## Crystals of space group I-4 that contain sulfur: elastic constant C44, lattice parameter a and longitudinal speed of sound

Here we look at 9 crystals of space group I-4 that contain sulfur. The table shows their elastic constant C44, lattice parameter a and longitudinal speed of sound. We calculated these values with PET-OMAD-S, using UPET.

| crystal | C44 (GPa) | a (Å) | longitudinal speed of sound (km/s) |
|---|---|---|---|
| ZnGa2S4 | 43 | 5.260 | 4.8 |
| BeSO4 | 42 | 4.547 | 5.7 |
| ZrSnS4 | 10 | 5.770 | 2.4 |
| GaAuSnS4 | 24 | 5.555 | 3.4 |
| ZnCuAgGeS4 | 37 | 5.331 | 4.9 |
| CuAgHgSnS4 | 23 | 5.673 | 3.9 |
| AlGaCdS4 | 32 | 5.529 | 4.5 |
| Li2CuPS4 | 30 | 5.482 | 5.1 |
| Al2CdS4 | 32 | 5.521 | 4.7 |

The elastic constant C44 and the lattice parameter a tend to move in opposite directions. Where the elastic constant C44 is higher, the lattice parameter a is usually smaller. A few crystals may not follow this. The trend has exceptions, and AlGaCdS4 and Li2CuPS4 are one example. AlGaCdS4 has a higher elastic constant C44 than Li2CuPS4 (32 GPa versus 30 GPa). Still, the lattice parameter a of AlGaCdS4 is larger (5.529 Å versus 5.482 Å). The table contains 3 crystals that contain tin. For these, the mean elastic constant C44 comes to 19 GPa. For all others it comes to 36 GPa.